Density and volume per atom of crystals that contain titanium

The table lists density and volume per atom for 11 crystals that contain titanium, calculated with PBE in VASP 6.6.1. Mean atomic masses follow from the chemical formulas and are not results of the calculations.

```
crystal,structure,density (g/cm³),mean atomic mass (u),volume per atom (Å³)
Ti2SnTe2,Immm,6.8,94,23.01
TiRu2,P6/mmm,9.2,83,14.98
ZrTi3C4,Pmmm,5.4,35,10.95
TiAl,WC type,3.7,37,16.71
Mg2Ti2O3,P6/mmm,2.1,27,22.03
Ti3Se,Fm-3m,5.7,56,16.25
Sr3Ti2O3,P-62m,3.6,51,23.18
TiBr3,Cu3Au type,5.0,72,23.82
Zr2TiB2,Amm2,5.7,50,14.75
Ti4C,P4/mmm,3.3,41,20.48
Na3Ti,P6_3/mmc,1.7,29,28.57
```

In most cases, the density increases as the mean atomic mass does. Against this tendency, Sr3Ti2O3 has a higher mean atomic mass than ZrTi3C4 (51 u against 35 u) and still a lower density (3.6 g/cm³ against 5.4 g/cm³). Sr3Ti2O3 has heavier atoms than ZrTi3C4, yet its volume per atom of 23.18 Å³, against 10.95 Å³, outweighs this and makes it the less dense crystal. The density is highest for TiRu2, at 9.2 g/cm³, and lowest for Na3Ti, at 1.7 g/cm³.

With PBE, volumes usually come out slightly large and densities correspondingly slightly low.